### Calculated elastic constant C12, formation energy and volume per atom of crystals that contain gallium

Calculations with PET-MAD-S 1.6 in UPET 0.3.1 were carried out for 9 crystals that contain gallium. The table gives the resulting elastic constant C12, formation energy and volume per atom.

```
crystal        structure  C12 (GPa)  formation energy (eV/atom)  volume per atom (Å³)
GaBi         zinc blende      32.35                      -0.030                  32.1
AlGa2In3Sb6         P3m1      30.70                      -0.211                  32.0
Al2Ga3SbAs4          R3m      36.05                      -0.424                  24.1
Al3Ga4InAs8         P3m1      43.17                      -0.480                  23.5
LaGaRu            P4/nmm      60.13                      -0.598                  23.0
GaIr2Sb            P-6m2     155.70                      -0.238                  17.9
LiGa2           fluorite      35.40                       0.018                  16.9
ZrGa3Ir4           Im-3m     216.26                      -0.568                  15.0
GaBAsN               R3m      63.77                      -0.346                  12.7
```

Across the table, the elastic constant C12 tends to decrease as the volume per atom increases, though not in every case. The tendency does not hold for Al3Ga4InAs8 and LiGa2: with 23.5 Å³ the volume per atom of Al3Ga4InAs8 is larger than the 16.9 Å³ of LiGa2, while the elastic constant C12 of Al3Ga4InAs8, 43.17 GPa, is higher than that of LiGa2, 35.40 GPa. Among the crystals in the table, 3 contain aluminium. Their mean elastic constant C12 is 36.64 GPa, while that of the rest is 93.94 GPa.

Whether all of these crystals can actually be prepared is not determined by the calculations, and several of them exist only on paper.